The table below lists the lattice parameter a and lattice parameter b of 7 crystals of space group Pmmn that contain nitrogen, calculated at the PBE+D3(BJ) level with VASP. The mean atomic mass requires no calculation, as it is fixed by the chemical formula.

| crystal | a (Å) | mean atomic mass (u) | b (Å) |
|---|---|---|---|
| ZrIN | 3.7340 | 77 | 4.1013 |
| HfNCl | 3.4760 | 76 | 4.1200 |
| ZrNCl | 3.5290 | 47 | 4.1243 |
| TiBrN | 3.3473 | 47 | 3.9250 |
| TiIN | 3.4997 | 63 | 3.9473 |
| ZrBrN | 3.6034 | 62 | 4.1078 |
| HfBrN | 3.5530 | 91 | 4.1041 |

Within this table, the lattice parameter b and the lattice parameter a show no clear relation to each other. The lattice parameter b ranges from 3.9250 Å for TiBrN to 4.1243 Å for ZrNCl. For the 3 crystals that contain zirconium, the mean lattice parameter b amounts to 4.1111 Å, whereas the other crystals have a mean of 4.0241 Å.